# Computed density and volume per atom for crystals of four elements

This table gives calculated density and volume per atom for 13 crystals of four elements. The calculations used PET-MAD-S 1.6 and were run in UPET 0.3.1. No calculation was needed for the mean atomic mass. It is fixed by each formula.

| crystal | structure | density (g/cm³) | volume per atom (Å³) | mean atomic mass (u) |
|---|---|---|---|---|
| MgZn2CdSe4 | P3m1 | 4.819 | 25.129 | 72.92 |
| ZrTaNb2N4 | Pmm2 | 9.738 | 10.956 | 64.25 |
| Li2VBiO6 | R3 | 5.614 | 10.937 | 36.98 |
| ZrTiV4Si12 | P2 | 4.707 | 13.326 | 37.77 |
| ZrTa3Nb4N8 | P3m1 | 10.737 | 10.804 | 69.86 |
| La2AlGaO6 | P4/mmm | 6.964 | 11.220 | 47.05 |
| AlGaIn2S6 | P-6m2 | 4.117 | 20.922 | 51.87 |
| HfSi5Ge2C4 | Pmm2 | 5.003 | 14.169 | 42.68 |
| ZrTi2TaSi4 | Fmmm | 6.365 | 15.662 | 60.03 |
| ScInGeTe4 | Cccm | 5.827 | 30.241 | 106.12 |
| Sr2IBrCl2 | R3m | 3.639 | 34.444 | 75.49 |
| Cs2AuAsCl6 | Fm-3m | 4.409 | 28.262 | 75.04 |
| HfTeHF | Pmmm | 5.963 | 22.701 | 81.52 |

The largest volume per atom belongs to Sr2IBrCl2 (34.444 Å³), the smallest volume per atom to ZrTa3Nb4N8 (10.804 Å³). The volume per atom mostly goes up with the mean atomic mass. The tendency does not hold for ZrTa3Nb4N8 and HfSi5Ge2C4. With 69.86 u, ZrTa3Nb4N8 has a higher mean atomic mass than HfSi5Ge2C4 (42.68 u), while its volume per atom, 10.804 Å³, is smaller than that of HfSi5Ge2C4 (14.169 Å³). The mean volume per atom is 12.687 Å³ among the 4 crystals that contain zirconium and 22.003 Å³ among the others.